## Table of computed effective hole mass and effective electron mass for crystals of space group Cm

This table gives calculated values of the effective hole mass and effective electron mass for 10 crystals of space group Cm. The calculations used rSCAN and were carried out in VASP 6.6.1. The atomic positions and cell shapes were taken from earlier relaxations carried out with PBEsol. The column for mean atomic mass is derived from the composition of each crystal rather than from the calculations.

| crystal | hole mass (mₑ) | electron mass (mₑ) | mean atomic mass (u) |
|---|---|---|---|
| Ga3InO6 | 3.19 | 0.24 | 42 |
| AlGa3O6 | 3.17 | 0.30 | 33 |
| NbVO5 | 2.05 | 1.36 | 32 |
| GdGa3O6 | 1.50 | 0.29 | 46 |
| AlGa2P2N | 0.48 | 0.16 | 40 |
| AlGa3In2AsP5 | 0.27 | 0.21 | 58 |
| AlGa3In2As3P3 | 0.22 | 0.11 | 65 |
| Ga2AsP | 0.22 | 0.17 | 61 |
| Al3Ga3InAs7 | 0.19 | 0.08 | 66 |
| AlGa3In2As5P | 0.17 | 0.08 | 73 |

The effective electron mass and the effective hole mass vary largely in the same direction: a larger effective electron mass usually coincides with a larger effective hole mass. NbVO5 and Ga3InO6 do not follow the tendency. The effective electron mass is 1.36 mₑ for NbVO5 and 0.24 mₑ for Ga3InO6, so larger for NbVO5, while the effective hole mass of NbVO5 (2.05 mₑ) is smaller than that of Ga3InO6 (3.19 mₑ). The 4 crystals that contain oxygen have a mean effective electron mass of 0.55 mₑ, while the remaining crystals have a mean of 0.14 mₑ.